For 13 crystals of space group P-1, we report the density, band gap and mean nearest-neighbour distance as obtained from calculations with rev-vdW-DF2, run in VASP 6.6.1.

| crystal | density (g/cm³) | band gap (eV) | mean nearest-neighbour distance (Å) |
|---|---|---|---|
| P3H5O10 | 2.6 | 5.4 | 1.2531 |
| GePb5O8 | 9.0 | 2.1 | 2.0653 |
| Al2Ge4O11 | 3.7 | 2.1 | 1.7524 |
| Ga2Ge4O11 | 4.1 | 1.7 | 1.7647 |
| NbS2Br2 | 4.3 | 1.4 | 2.4009 |
| MnSb2F12 | 4.2 | 1.3 | 1.9363 |
| Sn5PbO8 | 6.3 | 1.2 | 2.1013 |
| In2Ge4O11 | 4.2 | 0.9 | 1.7985 |
| Sn3Se2S4 | 4.9 | 0.8 | 2.6205 |
| BiSbS4 | 5.4 | 0.8 | 2.4194 |
| Hg4Se3S | 8.3 | 0.8 | 2.4955 |
| Ge3SnSe4 | 5.5 | 0.7 | 2.6177 |
| Bi4Sb2Te3Se4S2 | 6.9 | 0.6 | 2.8357 |

The band gaps and mean nearest-neighbour distances in the table broadly move in opposite directions, so that a crystal with a larger band gap usually has a smaller mean nearest-neighbour distance. One departure from this trend is NbS2Br2: its band gap of 1.4 eV is larger than that of In2Ge4O11 (0.9 eV), yet its mean nearest-neighbour distance, 2.4009 Å, is larger than the 1.7985 Å of In2Ge4O11. The mean nearest-neighbour distance increases throughout the series Al2Ge4O11 1.7524 Å, Ga2Ge4O11 1.7647 Å, In2Ge4O11 1.7985 Å, in which only one element changes, going down its group.